For 7 crystals that contain cobalt, we calculated the density of states near the Fermi level and net spin moment per atom with AM05, using SIESTA 5.4.2. The results are collected in the table that follows. These calculations start from structures that had already been relaxed, using PBEsol rather than the method applied here. The mean atomic mass was not computed in the calculations but derived from the formula. One limitation applies throughout: calculations like these do not establish that each crystal can be made, and some are purely hypothetical.

\begin{tabular}{lrrr}
\hline
crystal & DOS within 0.2 eV of the Fermi level (states/eV per atom) & net moment per atom (μB) & mean atomic mass (u) \\
\hline
MnCoTe2 (Pmma) & 0.90 & 0.64 & 92 \\
CoCu (R-3m) & 1.02 & 0.78 & 61 \\
CoNiW2Si2 (R-3m) & 0.64 & 0.20 & 90 \\
CoCu (C2/m) & 0.85 & 0.76 & 61 \\
MnCoO3 (R-3) & 0.58 & 0.00 & 32 \\
MnFeCo2Ni4 (Pmm2) & 1.12 & 1.27 & 58 \\
ZnCo3Ni3Pd (P4mm) & 1.21 & 0.86 & 66 \\
\hline
\end{tabular}

The net spin moment per atom ranges from 0.00 μB for MnCoO3 up to 1.27 μB for MnFeCo2Ni4. There is a general tendency in the table for a larger net spin moment per atom to go along with a higher density of states near the Fermi level. One exception is CoCu (C2/m). Its net spin moment per atom of 0.76 μB is larger than the 0.64 μB of MnCoTe2, but its density of states near the Fermi level, at 0.85 states/eV per atom, is lower than that of MnCoTe2, at 0.90 states/eV per atom.